# A table of maximum instantaneous d-shell moment and maximum lasting d-shell moment for crystals of space group P-31m that contain oxygen

For 6 crystals of space group P-31m that contain oxygen, the maximum instantaneous d-shell moment and maximum lasting d-shell moment were calculated with PBEsol+DMFT, using w2dynamics 1.1.5 on the bands of Quantum ESPRESSO 7.5. The results are gathered in the table below. The crystal structures were relaxed beforehand with r2SCAN, a different method from the one used for these values. The DMFT results are for the paramagnetic state at 600 K. The column with the mean atomic mass is not calculated. Its values follow from the formula of each crystal.

| crystal | mean atomic mass (u) | max. instantaneous moment of a d shell (μB) | max. lasting moment of a d shell (μB) |
|---|---|---|---|
| SrPd2O6 | 44.05 | 1.2 | 0.1 |
| SrNi2O6 | 33.44 | 1.3 | 0.1 |
| Ti6NO2 | 37.02 | 1.6 | 0.1 |
| BaMo2O6 | 47.25 | 1.7 | 0.6 |
| BaRu2O6 | 48.38 | 1.8 | 0.7 |
| CaRu2O6 | 37.58 | 1.9 | 0.9 |

If we compare the maximum instantaneous d-shell moment with the maximum lasting d-shell moment, we see a general tendency for a larger maximum instantaneous d-shell moment to come with a larger maximum lasting d-shell moment.